# Calculated band gaps of crystals with the zinc-blende structure

To get a feel for how such data can be read, we start from a table of 8 crystals with the zinc-blende structure. Their band gaps were calculated with rSCAN in GPAW 26.7.0. The geometry of each crystal was taken from a previous relaxation, which used PBE as its method. We should keep in mind that the mean atomic mass is fixed by the formula and is therefore not a calculated result.

| crystal | band gap (eV) | mean atomic mass (u) |
|---|---|---|
| ZnS | 2.5 | 49 |
| AlP | 2.0 | 29 |
| AlAs | 1.8 | 51 |
| SiC | 1.8 | 20 |
| AlSb | 1.5 | 74 |
| TaGe | 0.0 | 127 |
| TaC | 0.0 | 96 |
| NbC | 0.0 | 52 |

In most cases, the crystal with the larger band gap of a pair is also the one whose mean atomic mass is lower, so one property tends to fall as the other rises. We should not expect the rule to hold for every pair. For ZnS and SiC, the band gap values are 2.5 eV and 1.8 eV, so ZnS has the larger one, but the mean atomic mass values are 49 u and 20 u, and the mean atomic mass of ZnS is higher. It can also help to split the table into groups. The 3 crystals that contain carbon have a mean band gap of 0.6 eV, while the rest have a mean of 1.6 eV. In AlP 2.0 eV, AlAs 1.8 eV, AlSb 1.5 eV, one element is exchanged for the next heavier member of its group, and each exchange lowers the band gap.